### Calculated band gaps of crystals of space group R3m that contain oxygen

Calculations with HSE06@PBE in GPAW 26.7.0 give the band gaps for the 11 crystals of space group R3m that contain oxygen in the table below. The atomic positions and cell shapes come from an earlier relaxation with PBE. Note the difference in origin: the mean atomic mass follows from the formula, while the other values were calculated.

| crystal | mean atomic mass (u) | band gap (eV) |
|---|---|---|
| SrHfO2F2 | 56 | 6.476 |
| BaHfO2F2 | 64 | 6.389 |
| CaHfO2F2 | 48 | 6.386 |
| Zr2SiGeO8 | 34 | 6.248 |
| CsNbO3 | 55 | 5.125 |
| SiGeSn2O8 | 39 | 4.119 |
| HfPbO3 | 87 | 4.101 |
| BaCaSO | 56 | 3.375 |
| SrMgSO | 40 | 3.331 |
| BaCdSO | 74 | 2.576 |
| ZnSnO2 | 54 | 1.367 |

We find no clear connection between the mean atomic mass and the band gap of these crystals. In CaHfO2F2 6.386 eV, SrHfO2F2 6.476 eV, BaHfO2F2 6.389 eV, one element moves down its group, but the band gap does not follow a steady rise or fall. The mean atomic mass hardly differs between CsNbO3 (55 u) and ZnSnO2 (54 u). Their band gaps, however, are quite different, 5.125 eV against 1.367 eV.